## Computed formation energy, effective hole mass and minimum direct gap across crystals of space group P3m1

For 9 crystals of space group P3m1, the formation energy, effective hole mass and minimum direct gap were calculated with PBEsol using VASP 6.6.1. The results are given below.

\begin{tabular}{lrrr}
\hline
crystal & formation energy (eV/atom) & hole mass (mₑ) & minimum direct gap (eV) \\
\hline
Al3Sb2As & -0.1858 & 0.2 & 0.387 \\
Zn2BeCd3S6 & -0.6836 & 0.4 & 1.398 \\
Mg6Cd2Se3S5 & -1.1522 & 0.4 & 1.336 \\
ZnHgPbSe3 & -0.3254 & 0.5 & 0.746 \\
Sn4TeSe4S3 & -0.3320 & 0.6 & 0.599 \\
CaZn3S4 & -1.0105 & 0.6 & 1.935 \\
La2AsN & -1.0294 & 0.8 & 1.177 \\
ZrHfGeO6 & -2.7312 & 1.0 & 2.266 \\
LaYSc2O6 & -3.4811 & 1.2 & 3.384 \\
\hline
\end{tabular}

Across the table, the effective hole mass generally falls as the formation energy rises. The tendency does not hold for Sn4TeSe4S3 and Mg6Cd2Se3S5. The formation energy of Sn4TeSe4S3 is higher, -0.3320 eV/atom against -1.1522 eV/atom, but its effective hole mass, 0.6 mₑ, is larger than that of Mg6Cd2Se3S5, 0.4 mₑ.